# Data on point defects in crystals that contain oxygen: defect formation energy and maximum gap near the Fermi level

Calculated with r2SCAN in VASP 6.6.1, the defect formation energy and maximum gap near the Fermi level of 10 point defects in crystals that contain oxygen are set out below.

```
crystal	crystal structure	defect	defect formation energy (eV)	max. gap near the Fermi level (eV)
ScZrTaO6	P4_2nm	Zr-on-Ta antisite, cell of 36 atoms	1.29	3.97
MgZn5O6	P3m1	O interstitial, cell of 37 atoms	1.67	1.31
Li2SiO3	Cmc2_1	O interstitial, cell of 49 atoms	2.04	4.70
Ta2O5	Cm	Ta interstitial, cell of 43 atoms	2.28	2.04
MgZn2O3	P6_3mc	Zn-on-Mg antisite, cell of 48 atoms	2.52	1.81
SnSiO4	Pc	O vacancy (site 3 of 4), cell of 23 atoms	3.65	3.67
YScSi2O7	C2/m	Si interstitial, cell of 45 atoms	5.01	2.53
HfWO5	C2	O vacancy (next to 2 W), cell of 27 atoms	5.81	1.85
Mg3In2SiO8	Cm	In vacancy (site 1 of 2), cell of 27 atoms	9.51	2.32
ZrHfO4	Pc	Hf vacancy, cell of 23 atoms	17.11	3.12
```

There is no evident connection here between defect formation energy and maximum gap near the Fermi level. The 3 crystals that contain magnesium have a mean maximum gap near the Fermi level of 1.81 eV, against 3.13 eV for the rest. The maximum gap near the Fermi level ranges from 1.31 eV for the O interstitial in MgZn5O6 to 4.70 eV for the O interstitial in Li2SiO3. All defects are taken to be neutral, with energies referred to exchange of atoms with the pure elements.